## Single layers: ionisation energy and electron affinity

The table lists the ionisation energy and electron affinity of 9 single layers. All values were calculated with HSE06@PBE in GPAW 26.7.0. The crystal structures were relaxed beforehand with r2SCAN+D3(BJ).

```
crystal,ionisation energy (eV),electron affinity (eV)
GeSnS4,6.49,4.1
WMoS4,6.01,3.7
BiSbTe3,5.37,4.1
PbI2,6.81,3.6
PtO2,8.11,4.8
TeSeO6,10.51,6.1
Hf2SnS6,7.15,5.2
CdPbTe2,5.96,4.3
W2Se3S,5.33,3.3
```

Of all crystals listed, TeSeO6 has the largest electron affinity (6.1 eV). W2Se3S has the smallest electron affinity (3.3 eV). The ionisation energy generally increases with the electron affinity. This holds for most, though not necessarily all, of the crystals. CdPbTe2 and PbI2 run against this trend. CdPbTe2 has the larger electron affinity (4.3 eV against 3.6 eV). Yet its ionisation energy is lower, at 5.96 eV against 6.81 eV.